Below are density of states near the Fermi level and maximum atomic spin moment of 8 point defects in crystals that contain cobalt. All values were calculated in the unnamed code with HSE06. Before these calculations, each structure was relaxed with PBEsol.

```
crystal   crystal structure                                      defect  DOS within 0.4 eV of the Fermi level (states/eV per atom)  max. spin moment of an atom (μB)
MnAlCo2             Heusler                  Cu-doped, cell of 32 atoms                                                        0.5                               3.4
Co                      hcp                                    6.25% Ge                                                        0.3                               2.0
In2CoAu2               P3m1  close pair of Cu dopants, cell of 30 atoms                                                        0.2                               2.0
TaCo2           cubic Laves                   W-doped, cell of 24 atoms                                                        0.7                               1.9
NbAlCo2             Heusler                Nb vacancy, cell of 31 atoms                                                        0.4                               1.6
HfCo2Sn             Heusler                  Pd-doped, cell of 32 atoms                                                        0.1                               1.5
TaAlCo2             Heusler                  Pb-doped, cell of 32 atoms                                                        0.1                               1.4
CoSi              CsCl type                  In-doped, cell of 32 atoms                                                        0.1                               1.1
```

On the whole, the maximum atomic spin moment is larger where the density of states near the Fermi level is higher. The Nb vacancy in NbAlCo2 is an exception: its density of states near the Fermi level is higher than that of In2CoAu2 (close pair of Cu dopants) (0.4 states/eV per atom against 0.2 states/eV per atom), yet its maximum atomic spin moment is smaller (1.6 μB against 2.0 μB).